Elastic constant C12 and minimum direct gap across crystals that contain cadmium

This table holds elastic constant C12 and minimum direct gap for 10 crystals that contain cadmium, all calculated in SIESTA 5.4.2 at the LDA level.

```
crystal     structure  C12 (GPa)  minimum direct gap (eV)
ZnCd3Se4        P-43m      56.65                     0.71
AlCd2AgTe4      I-42m      44.81                     0.95
MgCd2Se3         P3m1      49.67                     1.04
Cs2CdPbI6       Fm-3m      12.76                     1.51
MgCdSe2         P-4m2      36.32                     1.51
Mg3CdTe4        P-43m      35.85                     1.94
MgCdS2          I-42d      60.82                     2.25
Mg2ZnCdO4      P4/mmm     121.40                     2.54
MgCd2F6         P-3m1     103.70                     3.84
Zn3CdCl8         R-3m      29.52                     4.04
```

Minimum direct gap is largest for Zn3CdCl8, at 4.04 eV, and smallest for ZnCd3Se4, at 0.71 eV. No clear link between elastic constant C12 and minimum direct gap appears in these data. For the 3 crystals that contain selenium, the mean minimum direct gap comes to 1.09 eV. The other crystals give 2.44 eV.